The lattice parameter c, volume per atom and density of crystals of space group R-3

For 9 crystals of space group R-3, the following table gives the lattice parameter c, volume per atom and density as calculated with PBEsol+D3(BJ) in SIESTA 5.4.2.

| crystal | c (Å) | volume per atom (Å³) | density (g/cm³) |
|---|---|---|---|
| ZnSiO3 | 13.58 | 8.872 | 5.295 |
| Al2O3 | 13.33 | 8.885 | 3.811 |
| MgGeO3 | 13.69 | 9.826 | 4.898 |
| ZnGeO3 | 13.64 | 9.852 | 6.270 |
| ZnCdC2O6 | 15.37 | 10.230 | 4.834 |
| CdGeO3 | 14.79 | 11.342 | 6.824 |
| ZnSnO3 | 13.84 | 11.348 | 6.792 |
| AlGaS3 | 16.36 | 17.367 | 3.688 |
| GaInS3 | 17.08 | 19.804 | 4.708 |

Comparing the density with the lattice parameter c, we see no consistent pattern in this table. The density increases steadily along ZnSiO3 5.295 g/cm³, ZnGeO3 6.270 g/cm³, ZnSnO3 6.792 g/cm³, where one element moves down its group of the periodic table.